Calculated densities of states near the Fermi level of crystals of two elements

We consider here 11 crystals of two elements, whose densities of states near the Fermi level were computed with PBE in FLEUR and are listed in the table that follows. The crystal structures had previously been relaxed with PBEsol. The mean atomic mass requires no calculation, being determined by the composition.

| crystal | DOS within 0.2 eV of the Fermi level (states/eV per atom) | mean atomic mass (u) |
|---|---|---|
| YH3 (Fm-3m) | 0.1 | 22.98 |
| Mg2Sn (antifluorite) | 0.1 | 55.77 |
| LiAu (NiAs type) | 0.2 | 101.95 |
| AgAu2 (P6_3/mmc) | 0.3 | 167.27 |
| LuS (rock salt) | 0.4 | 103.52 |
| Ge5Sn (R32) | 0.5 | 80.31 |
| InSe (rock salt) | 0.5 | 96.90 |
| TiPt (Pmma) | 1.0 | 121.47 |
| YNi5 (P6/mmm) | 1.0 | 63.73 |
| TiMo2 (Fmmm) | 1.0 | 79.92 |
| CuPd3 (Cmmm) | 1.1 | 95.70 |

A similar mean atomic mass does not guarantee a similar density of states near the Fermi level: InSe (96.90 u) and CuPd3 (95.70 u) have densities of states near the Fermi level of 0.5 states/eV per atom and 1.1 states/eV per atom respectively. No evident connection between the mean atomic mass and the density of states near the Fermi level emerges from these values.